### Table of densities of states near the Fermi level for crystals of three elements

Below are the densities of states near the Fermi level of 9 crystals of three elements. They were calculated, not measured. The method was r2SCAN, and the program was the unnamed code. The calculations used structures relaxed earlier with PBEsol. The mean atomic mass depends only on the formula. It is not an output of the calculations.

| crystal | structure | mean atomic mass (u) | DOS within 0.2 eV of the Fermi level (states/eV per atom) |
|---|---|---|---|
| TaNbO4 | Cmmm | 56.31 | 0.45 |
| NiCu2Ag | P2_1/m | 73.41 | 0.50 |
| Al2Os6C | P4/mmm | 134.15 | 0.90 |
| Cu2AgSn | Pmn2_1 | 88.42 | 0.27 |
| In3Co4Au | P-6m2 | 97.15 | 0.82 |
| ScZn2Ge | P4/mmm | 62.09 | 0.26 |
| LaTiGe2 | Cmcm | 83.01 | 0.60 |
| NbSbSe4 | Cmmm | 88.43 | 0.30 |
| Al5FeCu4 | P4/mmm | 44.49 | 0.20 |

Sorted by density of states near the Fermi level, the table starts with Al5FeCu4 at 0.20 states/eV per atom. It ends with Al2Os6C at 0.90 states/eV per atom. Where the density of states near the Fermi level is higher, the mean atomic mass is mostly higher too. Compare TaNbO4 with Cu2AgSn. TaNbO4 has the higher density of states near the Fermi level of the two, 0.45 states/eV per atom against 0.27 states/eV per atom. Its mean atomic mass is still lower, 56.31 u against 88.42 u. This pair is an exception. The 3 crystals that contain copper have a mean density of states near the Fermi level of 0.32 states/eV per atom. The others have a mean of 0.55 states/eV per atom.